### Calculated mean nearest-neighbour distance and band gap for a set of single layers

The table below lists the mean nearest-neighbour distance and band gap of 9 single layers, calculated with PBE in GPAW.

| crystal | mean nearest-neighbour distance (Å) | band gap (eV) |
|---|---|---|
| InSnBiSe4 | 2.87 | 0.665 |
| HfTiTe4 | 2.82 | 0.000 |
| ZrHfTe2S2 | 2.67 | 0.000 |
| ZrTiAs2Br2 | 2.60 | 0.000 |
| Ga2Ge2S5 | 2.54 | 0.000 |
| GeSnS2 | 2.49 | 1.461 |
| TaS2 | 2.48 | 0.000 |
| Zn2In2S5 | 2.41 | 0.000 |
| Pd2TeS3 | 2.30 | 1.033 |

Set against the band gap, the mean nearest-neighbour distance of these crystals shows no evident trend. The largest mean nearest-neighbour distance in the table, 2.87 Å, is found for InSnBiSe4. At the other end, Pd2TeS3 has the smallest mean nearest-neighbour distance, 2.30 Å.